Crystals with the rock-salt structure: calculated density and mean nearest-neighbour distance

For 10 crystals with the rock-salt structure we collect here the density and mean nearest-neighbour distance, obtained from calculations with optB88-vdW in CP2K 2026.2. The mean atomic mass is not a result of the calculations. It follows directly from the chemical formula.

```
crystal  density (g/cm³)  mean atomic mass (u)  mean nearest-neighbour distance (Å)
LuS                 8.93                103.52                                2.680
GaTe                6.08                 98.66                                2.997
RbBr                3.36                 82.69                                3.444
SnO                 6.45                 67.35                                2.589
CaSe                3.80                 59.52                                2.963
GaS                 4.53                 50.89                                2.652
NaCl                2.18                 29.22                                2.812
KF                  2.55                 29.05                                2.664
NaF                 2.80                 20.99                                2.318
LiF                 2.59                 12.97                                2.025
```

As a rule, crystals with a higher mean atomic mass also tend to have a larger mean nearest-neighbour distance, though the tendency is not strict. The tendency breaks down for SnO and NaCl: SnO has the higher mean atomic mass of the two (67.35 u against 29.22 u), yet its mean nearest-neighbour distance (2.589 Å) is smaller than that of NaCl (2.812 Å). In the series LiF 2.025 Å, NaF 2.318 Å, KF 2.664 Å, only one element changes, moving down a group of the periodic table, and the mean nearest-neighbour distance rises at every step.